Maximum shift of a host atom and gap between filled and empty levels in a set of oxygen interstitials

I calculated the maximum shift of a host atom and gap between filled and empty levels of 13 oxygen interstitials with PBEsol in GPAW 26.7.0 and list the results in the table below.

| crystal | crystal structure | defect | max. shift of a host atom (Å) | gap between filled and empty levels (eV) |
|---|---|---|---|---|
| Si3GeO8 | Pmmm | O interstitial, cell of 37 atoms | 0.70 | 3.669 |
| WO3 | ReO3 type | O interstitial, cell of 33 atoms | 0.01 | 0.000 |
| Ge2N2O | Cmc2_1 | O interstitial, cell of 31 atoms | 0.54 | 2.193 |
| SiGe | Cm | O interstitial, cell of 33 atoms | 0.43 | 0.482 |
| Si3Ge | P-4m2 | O interstitial, cell of 33 atoms | 0.43 | 0.499 |
| Ge | P6_3/mmc | O interstitial, +1.2% biaxial strain in the (0001) plane, cell of 37 atoms | 0.42 | 0.000 |
| NbAlO4 | I-4m2 | O interstitial, cell of 31 atoms | 0.22 | 1.610 |
| Ge6TeSe2S3 | P3m1 | O interstitial, cell of 37 atoms | 0.65 | 0.000 |
| Si | diamond | O interstitial, cell of 33 atoms | 0.41 | 0.439 |
| Ge3TeSeS | Cm | O interstitial, cell of 25 atoms | 0.61 | 0.000 |
| Si3Ge5 | P3m1 | O interstitial, cell of 49 atoms | 0.59 | 0.129 |
| SiGe7 | Cmm2 | O interstitial, cell of 33 atoms | 0.52 | 0.051 |
| ScInSi2O7 | C2 | O interstitial, cell of 34 atoms | 0.41 | 3.306 |

I find the largest maximum shift of a host atom for the O interstitial in Si3GeO8 and the smallest for the O interstitial in WO3, at 0.70 Å and 0.01 Å respectively. I find no clear relation between the gap between filled and empty levels and the maximum shift of a host atom in this set. The 9 crystals that contain germanium have a mean maximum shift of a host atom of 0.54 Å, against 0.26 Å for the rest.